The table lists the ionisation energy, minimum direct gap and surface energy of 17 films that contain tellurium, calculated at the PBE level with Quantum ESPRESSO.

```
crystal,crystal structure,film,ionisation energy (eV),minimum direct gap (eV),surface energy (J/m²)
ScCoTe(110),half-Heusler,4.3 Å,3.49,0.2,1.10
Y2Te2O(11-20),P-6m2,8.0 Å,4.28,1.0,0.22
Ag2Te(010),P2_1/c,4.5 Å,4.28,0.4,0.22
YTeF(100),P4/nmm,10.1 Å,4.37,0.9,0.57
Ge4SnTe4S(11-20),R3m,6.3 Å,4.92,0.7,0.32
AlCuTe2(110),I-42d,8.6 Å,5.00,1.3,0.32
Ge2TeS(010),Cm,4.0 Å,5.00,1.3,0.16
CdSnTe3(11-20),R3m,4.4 Å,5.03,1.2,0.02
HfSiTe4(110),Cmc2_1,3.8 Å,5.08,1.4,0.29
ZnTe(110),zinc blende,15.3 Å,5.15,1.5,0.25
CdPbTeSe(11-20),R3m,4.4 Å,5.23,2.2,0.10
HgZnTe2(11-20),R3m,4.5 Å,5.27,1.7,0.11
In2TeS(100),Pmn2_1,8.5 Å,5.31,1.2,0.33
Cd4HgTe5(100),Imm2,4.7 Å,5.33,1.7,0.15
Cd5TeSe4(100),I-4m2,8.9 Å,5.51,1.2,0.25
Zn3Cd2TeSe4(100),Imm2,4.2 Å,5.56,1.9,0.20
TeO2(001),P2_12_12_1,17.6 Å,6.93,3.0,0.44
```

The minimum direct gap ranges from 0.2 eV for ScCoTe(110) to 3.0 eV for TeO2(001). With some exceptions, the crystals with a larger minimum direct gap also show a higher ionisation energy. One departure from the trend concerns ZnTe(110) and Cd5TeSe4(100): the minimum direct gap of ZnTe(110) is larger (1.5 eV versus 1.2 eV), yet its ionisation energy (5.15 eV) is lower than that of Cd5TeSe4(100) (5.51 eV). Another deviation is found for HfSiTe4(110) relative to In2TeS(100). Despite a larger minimum direct gap (1.4 eV versus 1.2 eV), HfSiTe4(110) has an ionisation energy of 5.08 eV, which is lower than the 5.31 eV obtained for In2TeS(100).